For 9 crystals of space group P-6m2 that contain platinum, the formation energy, mean nearest-neighbour distance and c-axis phonon-limited resistivity at 300 K were calculated with PBEsol in the unnamed plane-wave code and are given in the table.

| crystal | formation energy (eV/atom) | mean nearest-neighbour distance (Å) | c-axis phonon-limited resistivity at 300 K (μΩ cm) |
|---|---|---|---|
| TaPt6Mo | -0.492 | 2.7217 | 63.3 |
| Zn3Pt | -0.201 | 2.6429 | 7.6 |
| Pt3Ru3W2 | -0.197 | 2.7024 | 19.9 |
| CuPt3 | -0.039 | 2.6518 | 12.2 |
| Cu6PtRh | -0.017 | 2.5546 | 10.1 |
| PtRu3 | 0.001 | 2.6177 | 16.3 |
| PtRu5 | 0.008 | 2.6145 | 14.4 |
| Au3Pt | 0.027 | 2.8227 | 5.2 |
| Pd3Pt | 0.030 | 2.7233 | 26.2 |

The highest c-axis phonon-limited resistivity at 300 K in the table belongs to TaPt6Mo, at 63.3 μΩ cm, and the lowest to Au3Pt, at 5.2 μΩ cm. No clear trend links the mean nearest-neighbour distance to the c-axis phonon-limited resistivity at 300 K here. With a mean nearest-neighbour distance of 2.7217 Å, TaPt6Mo is close to Pd3Pt at 2.7233 Å. The c-axis phonon-limited resistivity at 300 K of TaPt6Mo, 63.3 μΩ cm, differs clearly from the 26.2 μΩ cm of Pd3Pt.